Computed maximum gap near the Fermi level, maximum atomic spin moment and distance to the site's neighbours for a set of point defects in crystals that contain silicon

The table lists the maximum gap near the Fermi level, maximum atomic spin moment and distance to the site's neighbours of 14 point defects in crystals that contain silicon, calculated with PBE in the unnamed code.

```
crystal      crystal structure                      defect  max. gap near the Fermi level (eV)  max. spin moment of an atom (μB)  mean distance to neighbours (Å)
SiGeO4                  P2_1/c  Cr-doped, cell of 48 atoms                                1.02                             1.648                             1.91
MgHfSi2O7                   C2  Cu-doped, cell of 44 atoms                                3.43                             0.640                             2.30
SiO2                     I-42d   N-doped, cell of 24 atoms                                3.95                             0.514                             1.71
Si3Ge3N8                   P-6   C-doped, cell of 42 atoms                                1.93                             0.394                             1.86
Zn2SiSnO6                   R3  Ag-doped, cell of 40 atoms                                1.31                             0.364                             2.19
Y2Si2O7                   C2/m                    12.5% Ga                                4.73                             0.258                             1.84
LuScSi2O7                   C2   F-doped, cell of 33 atoms                                4.56                             0.225                             1.70
HfSi5N8                     Pm  Bi-doped, cell of 42 atoms                                1.46                             0.177                             2.15
Si2GeO6                     C2                    12.5% Ga                                4.21                             0.147                             1.84
ZrHfSi2O8                I-4m2  Bi-doped, cell of 48 atoms                                3.74                             0.143                             2.33
ScInSi2O7                   C2  Cd-doped, cell of 44 atoms                                3.47                             0.120                             2.35
SnSiO4                  C222_1   F-doped, cell of 24 atoms                                1.81                             0.114                             1.63
In4SiGe3O14               R-3m  Ga-doped, cell of 44 atoms                                1.12                             0.070                             2.00
Si5GeN8                    I-4  Al-doped, cell of 56 atoms                                3.32                             0.049                             1.89
```

When the crystals are ordered by maximum atomic spin moment, the values of the distance to the site's neighbours show no clear trend. Of all entries, Cr-doped SiGeO4 has the largest maximum atomic spin moment, at 1.648 μB, and Al-doped Si5GeN8 the smallest, at 0.049 μB.